The table lists the formation energy, density of states near the Fermi level and mean nearest-neighbour distance of 13 crystals that contain tantalum, calculated with revPBE in GPAW 26.7.0. The mean atomic mass column follows from the formulas and is not an outcome of the calculations.

```
crystal,formation energy (eV/atom),mean atomic mass (u),DOS within 0.2 eV of the Fermi level (states/eV per atom),mean nearest-neighbour distance (Å)
TaMo3 (Pm-3n),0.0683,117,0.9,2.6386
TaNb3 (Fm-3m),-0.0013,115,1.5,2.8779
Ta2Nb (P-3m1),-0.0046,152,1.4,2.8612
HfTaMo2 (P4/mmm),-0.0672,138,1.3,2.8287
TiTaMo2 (P4/mmm),-0.0935,105,1.3,2.7830
TaNi3 (Fm-3m),-0.1795,89,1.2,2.5510
TaNiSi (half-Heusler),-0.3182,89,0.8,2.4655
Ta2VWC2 (P3m1),-0.4706,103,0.4,2.1412
Ta2VMoC2 (P3m1),-0.4801,89,0.4,2.1397
TiTaC (P3m1),-0.6285,80,1.0,2.1646
TiTaC2 (P4/mmm),-0.8266,63,0.3,2.2118
HfTaC2 (P4/mmm),-0.8315,96,0.3,2.2845
HfTaCN (P3m1),-0.9769,96,0.2,2.2455
```

The highest density of states near the Fermi level in the table belongs to TaNb3 (1.5 states/eV per atom). The lowest belongs to HfTaCN (0.2 states/eV per atom). A higher density of states near the Fermi level is, for the most part, accompanied by a higher formation energy. The tendency does not hold for TiTaMo2 and TaMo3. Although TiTaMo2 has a higher density of states near the Fermi level (1.3 states/eV per atom, against 0.9 states/eV per atom for TaMo3), its formation energy of -0.0935 eV/atom is lower than the 0.0683 eV/atom of TaMo3.